**Current results on minimum optical phonon frequency and volume per atom for crystals that contain aluminium**

This report covers 11 crystals that contain aluminium. For each of them I calculated the minimum optical phonon frequency and volume per atom with PBEsol in the unnamed code, and the table gives the values.

```
crystal     structure  min. optical phonon at Γ (cm⁻¹)  volume per atom (Å³)
Mg2AlAgSe4      I-42m                            42.53                 25.09
Al2In2As3P       Amm2                            45.60                 24.65
Al4Pd            Ccce                           -82.55                 17.21
Al7Ni          I4/mmm                            79.02                 14.96
Al3Co        P6_3/mmc                           121.87                 13.75
Al5In3N8           Pm                            78.84                 12.21
TiAlN           I-4m2                           144.94                 11.68
YAlSi2O7           C2                           109.71                 10.93
AlCuO2       P6_3/mmc                            75.05                  9.90
AlIrO4         I4_1md                           179.81                  9.72
TiAlN2         P4/mmm                           282.87                  8.92
```

As far as I can see, the volume per atom tends to run against the minimum optical phonon frequency: where the minimum optical phonon frequency is higher, the volume per atom is usually smaller. I note an exception in Al3Co compared with AlCuO2: its minimum optical phonon frequency is higher (121.87 cm⁻¹ versus 75.05 cm⁻¹), while its volume per atom is larger (13.75 Å³ versus 9.90 Å³). I find the highest minimum optical phonon frequency for TiAlN2, at 282.87 cm⁻¹, and the lowest minimum optical phonon frequency for Al4Pd, at -82.55 cm⁻¹.

A note on the phonon table: I give imaginary frequencies as negative values. Wherever one appears, the structure is not stable in the form shown.